### Computed values of Fermi velocity, density of states near the Fermi level and formation energy for crystals that contain lutetium

Calculations with PBE in VASP give the Fermi velocity, density of states near the Fermi level and formation energy listed below for 8 crystals that contain lutetium.

```
crystal	mean Fermi velocity (×10⁵ m/s)	DOS within 0.2 eV of the Fermi level (states/eV per atom)	formation energy (eV/atom)
LuMgHg2 (Heusler)	9.596	0.36	-0.4266
LuSe (rock salt)	8.402	0.49	-1.5770
LuInAg2 (Heusler)	7.696	0.36	-0.3120
Sr2LuIn (Heusler)	3.751	0.56	-0.0046
Li2LuMg (Heusler)	3.069	1.13	0.0977
LuNbTe2 (P-3m1)	3.046	0.46	-0.5916
LuHf (WC type)	2.760	1.26	0.0875
LuHfNbAl (Pmm2)	2.556	1.28	-0.0302
```

As a general tendency, the density of states near the Fermi level is lower where the Fermi velocity is higher. The tendency does not hold for every pair. For Sr2LuIn, the Fermi velocity is higher than for LuNbTe2 (3.751 ×10⁵ m/s and 3.046 ×10⁵ m/s), but the density of states near the Fermi level is higher (0.56 states/eV per atom and 0.46 states/eV per atom). Among these crystals, the Fermi velocity of LuMgHg2 is the highest, at 9.596 ×10⁵ m/s. That of LuHfNbAl is the lowest, at 2.556 ×10⁵ m/s.